Below are 9 crystals that contain barium with their minimum direct gap and maximum zone-centre phonon frequency without LO shift. Each value was computed in the unnamed code at the r2SCAN level.

```
crystal            structure  minimum direct gap (eV)  max. phonon at Γ, no LO shift (cm⁻¹)
BaZrN2                P4/nmm                      1.5                                 713.2
Ba2Nb2O7                C2/m                      4.8                                 890.2
BaNa2SiTe4             I-42m                      1.4                                 346.6
Ba2TaAsO6              Fm-3m                      2.6                                 775.1
Ba2LaNbO6               C2/m                      3.7                                 763.3
BaTiO3      cubic perovskite                      2.3                                 470.2
Ba2TiSiO6              Fm-3m                      2.6                                 713.4
BaZrSe3     cubic perovskite                      0.9                                 209.9
Ba2TaBiO6               C2/m                      2.9                                 774.3
```

Of all entries, Ba2Nb2O7 shows the largest minimum direct gap, 4.8 eV. At the other end is BaZrSe3, with 0.9 eV. In most cases, where the maximum zone-centre phonon frequency without LO shift is higher, the minimum direct gap is larger. The trend fails for Ba2TaAsO6 against Ba2LaNbO6. Maximum zone-centre phonon frequency without LO shift: 775.1 cm⁻¹ and 763.3 cm⁻¹. Minimum direct gap: 2.6 eV and 3.7 eV. The minimum direct gap of Ba2TaAsO6 is smaller despite the higher maximum zone-centre phonon frequency without LO shift.